**Calculated formation energy, mean nearest-neighbour distance and density for crystals that contain aluminium**

Here are 9 crystals that contain aluminium, and for each one we've got the formation energy, mean nearest-neighbour distance and density, computed with PBEsol using VASP.

| crystal | structure | formation energy (eV/atom) | mean nearest-neighbour distance (Å) | density (g/cm³) |
|---|---|---|---|---|
| AlGaSb3As | Imm2 | 0.099 | 2.6752 | 5.2 |
| Al4BSb2As3 | R3m | −0.008 | 2.4115 | 4.1 |
| AlGa3In2Sb6 | P31m | −0.079 | 2.6783 | 5.4 |
| VAlMoGe3 | Cm | −0.225 | 2.6338 | 7.4 |
| AlGa2As3 | Cm | −0.351 | 2.4529 | 4.8 |
| AlB5As2N4 | Cm | −0.382 | 1.5408 | 3.3 |
| Y2MgAlIr2 | Pmma | −0.654 | 2.7539 | 9.1 |
| HfAlNi2 | Heusler | −0.656 | 2.6048 | 9.9 |
| ScAlB2N4 | P-42m | −0.926 | 1.7320 | 3.5 |

Roughly speaking, crystals with a larger mean nearest-neighbour distance tend to have a higher density too. One exception is AlGa3In2Sb6 against HfAlNi2: AlGa3In2Sb6 has the larger mean nearest-neighbour distance (2.6783 Å versus 2.6048 Å), but its density is lower, 5.4 g/cm³ versus 9.9 g/cm³. HfAlNi2 has the highest density here, 9.9 g/cm³. At the other end is AlB5As2N4, with 3.3 g/cm³. Keep in mind that some of these crystals exist only on paper, and calculations of this kind can't say whether every one of them can be made.